# Computed values of mean nearest-neighbour distance and elastic constant C12 across crystals of space group P3m1

For 12 crystals of space group P3m1, the mean nearest-neighbour distance and elastic constant C12 were calculated with MACE-MPA-0 using MACE. The results are collected in the following table.

```
crystal    mean nearest-neighbour distance (Å)  C12 (GPa)
TiSnSe                                   2.666       27.0
LiAlS2                                   2.246       38.1
Ga3SbAs4                                 2.529       39.3
Zn7HgS8                                  2.372       52.5
Mg3SiSe                                  2.653       59.5
GeSnPb7C7                                2.317       61.5
MgCd2CoO4                                2.046       78.8
Al2Ni2Cu                                 2.405      101.6
MnFePd9Pt                                2.746      119.2
Cu2PtRh                                  2.622      154.9
Fe2CoPd                                  2.549      156.9
NbAlW3N5                                 2.135      288.1
```

The elastic constant C12 ranges from 27.0 GPa for TiSnSe to 288.1 GPa for NbAlW3N5. For the crystals listed, the elastic constant C12 gives no reliable indication of the mean nearest-neighbour distance.